For this entry we calculated the band gap and mean nearest-neighbour distance of 8 films that contain caesium, using PBEsol as implemented in VASP.

```
crystal	crystal structure	film	band gap (eV)	mean nearest-neighbour distance (Å)
Cs2TiCl6(111)	Fm-3m	5.9 Å	2.380	2.599
Cs2Ag5Br7(110)	–	14 Å, Cs at the surface	0.000	2.895
CsPbBr3(100)	I4/mcm	4.1 Å	1.870	3.027
CsTlICl(110)	P4mm	3.4 Å	2.811	3.104
CsNdTe2(11-20)	R-3m	4.6 Å	0.000	3.203
CsKBr2(11-20)	–	7 Å, Cs at the surface	3.873	3.227
Cs2Te(010)	Pnma	8.6 Å	1.449	3.606
CsCd2(110)	–	8 Å, Cd at the surface	0.000	3.617
```

As far as this table goes, the band gap and the mean nearest-neighbour distance are not related in any obvious way.